We tabulate the mean nearest-neighbour distance and surface energy for 8 films with (100) faces. Every entry was calculated. The method is PET-OMat-S, and the program is UPET.

| crystal | crystal structure | film | mean nearest-neighbour distance (Å) | surface energy (J/m²) |
|---|---|---|---|---|
| ZrHfTi2N2(100) | Cmmm | 7.0 Å | 2.1209 | 1.860 |
| Y2Sc2InN5(100) | C2/m | 19.2 Å | 2.2381 | 2.422 |
| NiPtSi2(100) | Pmn2_1 | 10.6 Å | 2.3302 | 1.503 |
| ZrTiSi2(100) | Pmn2_1 | 3.7 Å | 2.5253 | 1.849 |
| V2Ga5(100) | P4/mbm | 8.9 Å | 2.5935 | 1.422 |
| VAl3(100) | I4/mmm | 3.7 Å | 2.6184 | 1.780 |
| AlGaInSb3(100) | Imm2 | 6.7 Å | 2.7314 | 0.448 |
| Sr4PdPb(100) | Pmn2_1 | 8.0 Å | 3.0801 | 0.337 |

Of all crystals here, Y2Sc2InN5(100) has the highest surface energy. Its value is 2.422 J/m². The lowest surface energy is that of Sr4PdPb(100), at 0.337 J/m². The surface energy mostly falls as the mean nearest-neighbour distance grows. A few crystals may break this pattern. Compare Y2Sc2InN5(100) with ZrHfTi2N2(100). The mean nearest-neighbour distance is larger for Y2Sc2InN5(100), at 2.2381 Å against 2.1209 Å. The surface energy of Y2Sc2InN5(100), 2.422 J/m², is nevertheless higher than that of ZrHfTi2N2(100), 1.860 J/m².